## On the Young's modulus, Poisson's ratio and elastic constant C12 of crystals of space group R-3m

Using MACE with MACE-MPA-0, the Young's modulus, Poisson's ratio and elastic constant C12 were computed for 11 crystals of space group R-3m. The table below summarises the results.

```
crystal     Young's modulus (GPa)  Poisson's ratio  C12 (GPa)
NaBiO2                      79.40             0.28      53.54
GaAuS2                      67.19             0.35      43.30
Zr3Hf4N7                   331.59             0.29     172.67
In4C3                       56.27             0.34      66.30
Cd2AsI                      17.34             0.42      33.46
Zn2Al3InO8                 214.58             0.29     113.67
Hf5Si4N                    129.52             0.35     106.58
AlCo2Rh                    220.34             0.29     110.71
IrMo                       362.05             0.30     212.30
NiRuGe4                     73.72             0.40     101.91
Li4HgP2                     47.97             0.28      20.67
```

No crystal in the table exceeded IrMo in elastic constant C12 (212.30 GPa), and none fell below Li4HgP2 (20.67 GPa). Crystals with a higher elastic constant C12 tended to have a higher Young's modulus as well. Compared with NaBiO2, In4C3 had a higher elastic constant C12, 66.30 GPa against 53.54 GPa, and yet a lower Young's modulus, 56.27 GPa against 79.40 GPa, contrary to the tendency.